We calculate densities of states near the Fermi level for 21 crystals that contain lead with PBE, running SIESTA, and list the results below. We take structures that were relaxed beforehand with PBEsol, not with the method of these calculations. We take the mean atomic mass from the formula, not from the calculations.

| crystal | structure | mean atomic mass (u) | DOS within 0.2 eV of the Fermi level (states/eV per atom) |
|---|---|---|---|
| Ti2PbC | P6_3/mmc | 78.74 | 0.523 |
| SiPbAs2 | P3m1 | 96.28 | 0.342 |
| Si5Pb3 | Amm2 | 95.25 | 0.260 |
| Ti2NbPbO6 | P4/mmm | 49.18 | 0.727 |
| MgNi4Si2Pb | P-6m2 | 65.31 | 0.295 |
| AuHgPbP2 | Cm | 133.34 | 0.328 |
| ScPb2PSe6 | Fm-3m | 96.42 | 0.576 |
| La3Pb7 | Cmmm | 186.71 | 0.548 |
| CaVPbO4 | I4mm | 51.75 | 0.274 |
| SiPbSb2 | P3m1 | 119.70 | 0.240 |
| PtPb3TeSe3 | P4/mmm | 147.65 | 0.317 |
| Ag3AuPb3Sb | Pmm2 | 157.99 | 0.349 |
| CaTi2Pb2 | P4/nmm | 110.04 | 1.596 |
| CaCdPb | P-62m | 119.90 | 0.204 |
| SiPb3 | P3m1 | 162.42 | 0.318 |
| Si5Pb | P3m1 | 57.94 | 0.146 |
| SrVPb2 | I4/mmm | 138.24 | 0.930 |
| Zr4AlPb | P-6m2 | 99.85 | 0.822 |
| CrPb2 | P6_222 | 155.47 | 0.581 |
| AuRhPb4 | I422 | 188.11 | 0.508 |
| Au4SiPbP4 | Amm2 | 114.71 | 0.265 |

The density of states near the Fermi level spans from 0.146 states/eV per atom for Si5Pb to 1.596 states/eV per atom for CaTi2Pb2. In this table the density of states near the Fermi level and the mean atomic mass show no clear relation. We split the table: 3 crystals contain titanium and average 0.949 states/eV per atom for the density of states near the Fermi level, the remaining ones 0.406 states/eV per atom.

Some of these crystals exist only on paper, and calculations like these do not show which of them can be made.